### Crystals that contain silicon, calculated mean nearest-neighbour distances

Using MACE 0.3.16 with MACE-MPA-0, we computed the mean nearest-neighbour distances of 8 crystals that contain silicon. The table gives the values. The mean atomic mass in the table was taken from the formula, not calculated.

```
crystal	mean atomic mass (u)	mean nearest-neighbour distance (Å)
Pd2Pt2SiGe (P-6m2)	117.29	2.5686
ZrHf3Si4 (Pm)	92.38	2.5685
W3Si4Ge2 (Fmm2)	89.90	2.6089
SiGe7 (P-43m)	67.06	2.4384
MoSiGe (Pmn2_1)	65.55	2.5606
NiSi (Pnma)	43.39	2.2831
Si5GeC2 (Cm)	29.63	1.9021
Si3C (P3m1)	24.07	2.0251
```

At the top of the range for mean nearest-neighbour distance was W3Si4Ge2 with 2.6089 Å. At the bottom was Si5GeC2 with 1.9021 Å. On the whole, the mean nearest-neighbour distance tended to be larger where the mean atomic mass was higher. The trend did not hold for Pd2Pt2SiGe and W3Si4Ge2: Pd2Pt2SiGe had the higher mean atomic mass (117.29 u, against 89.90 u for W3Si4Ge2), but its mean nearest-neighbour distance, 2.5686 Å, was smaller than that of W3Si4Ge2, 2.6089 Å.